The table lists the density of states near the Fermi level and work function of 8 films with (11-20) faces, calculated with PBEsol in VASP 6.6.1.

```
crystal         crystal structure   film  DOS within 0.2 eV of the Fermi level (states/eV per atom)  work function (eV)
Ba3NaN(11-20)            P6_3/mmc  8.3 Å                                                       1.02                 2.6
NbVC(11-20)                  P3m1  4.5 Å                                                       0.89                 3.6
SiGe2Pb(11-20)               P3m1  4.1 Å                                                       0.64                 4.5
PdTeSe(11-20)                P3m1  7.9 Å                                                       0.55                 4.7
TiWC2(11-20)                 R-3m  4.6 Å                                                       0.50                 4.3
VReB4(11-20)                P-6m2  8.6 Å                                                       0.44                 4.6
AgAu(11-20)                  R-3m  7.2 Å                                                       0.30                 4.7
Si2GeC(11-20)                 R3m  6.8 Å                                                       0.20                 4.6
```

The density of states near the Fermi level is highest for Ba3NaN(11-20) (1.02 states/eV per atom) and lowest for Si2GeC(11-20) (0.20 states/eV per atom). The density of states near the Fermi level tends to be lower where the work function is larger. Counterexample: PdTeSe(11-20) and VReB4(11-20). Work function: 4.7 eV and 4.6 eV. Density of states near the Fermi level: 0.55 states/eV per atom and 0.44 states/eV per atom. So PdTeSe(11-20) has the larger work function and yet the higher density of states near the Fermi level.